# Band gap and electron affinity in a set of films with (001) faces

This table reports calculated band gap and electron affinity for 11 films with (001) faces. The calculations were made with LDA in VASP. The crystal structures were relaxed beforehand with a different method, r2SCAN.

| crystal | crystal structure | film | band gap (eV) | electron affinity (eV) |
|---|---|---|---|---|
| RbCl(001) | rock salt | 10.0 Å | 4.54 | 1.7 |
| BaWO4(001) | I4_1/a | 9.4 Å | 4.43 | 2.8 |
| CsReO4(001) | I4_1/amd | 11.0 Å | 4.14 | 3.5 |
| HfO2(001) | P2_1/c | 7.9 Å | 4.08 | 3.4 |
| ThGeO4(001) | I4_1/a | 11.5 Å | 3.77 | 3.3 |
| TiO2(001) | C2/m | 12.5 Å | 2.42 | 4.8 |
| SrS(001) | rock salt | 14.9 Å | 2.30 | 2.5 |
| Al4GeO8(001) | C2/m | 22.7 Å | 2.16 | 4.7 |
| GeO2(001) | P4_12_12 | 10.8 Å | 2.12 | 6.1 |
| CsI3(001) | Pnma | 10.1 Å | 1.87 | 4.2 |
| RuS2(001) | Pa-3 | 11.2 Å | 0.87 | 4.4 |

Where one crystal has a larger band gap than another, its electron affinity is in most cases smaller. The tendency does not hold for CsReO4(001) and SrS(001). The band gap is 4.14 eV for CsReO4(001) and 2.30 eV for SrS(001), so it is larger for CsReO4(001), whereas the electron affinity of CsReO4(001) (3.5 eV) is larger than that of SrS(001) (2.5 eV). Among these crystals, the electron affinity reaches its maximum of 6.1 eV for GeO2(001) and its minimum of 1.7 eV for RbCl(001).